# Results of a calculation of densities of states near the Fermi level for crystals that contain sulfur

We calculated the densities of states near the Fermi level of 18 crystals that contain sulfur with optB86b-vdW as implemented in VASP 6.6.1, and the table that follows reports the values obtained. As a preliminary step, the crystal structures had been relaxed with PBE+D3(BJ), and these structures were then used unchanged. The mean atomic mass is included for comparison. It follows from the formula and is not an outcome of the calculations. It should be kept in mind that such calculations cannot tell whether each of these crystals can be made, and several are known only on paper.

```
crystal     structure  mean atomic mass (u)  DOS within 0.2 eV of the Fermi level (states/eV per atom)
InAuTeS           R3m                   118                                                       0.08
HfTeS            P3m1                   113                                                       0.22
TaSeS          P6_3mc                    97                                                       0.76
Re2SeS3          P3m1                    91                                                       0.77
PtSnSe2S2        C2/m                    89                                                       0.06
TaSnSe2S2          Pm                    87                                                       0.42
TaPtS4           P2/m                    84                                                       0.58
ReWS4           P-6m2                    83                                                       0.58
TaWS4           P-6m2                    82                                                       0.39
TaSn2Se2S4       P3m1                    78                                                       0.26
NbWSeS3          P3m1                    75                                                       0.45
ZrSnSe2S2        P2/m                    72                                                       0.20
Cu2TeS           P4mm                    72                                                       0.59
Sn2SeS3          P3m1                    69                                                       0.37
ReMoS4             Pm                    68                                                       0.47
V2Se3S           P3m1                    62                                                       0.47
VSnSeS3          P3m1                    57                                                       0.46
TiSeS            C2/m                    53                                                       0.22
```

Sorting the crystals by mean atomic mass does not bring their density of states near the Fermi level into any recognizable order. For the 3 crystals that contain rhenium, the mean density of states near the Fermi level is 0.61 states/eV per atom, and for all other crystals in the table it is 0.37 states/eV per atom. Within the table, Re2SeS3 has the highest density of states near the Fermi level, at 0.77 states/eV per atom, while PtSnSe2S2 has the lowest, at 0.06 states/eV per atom.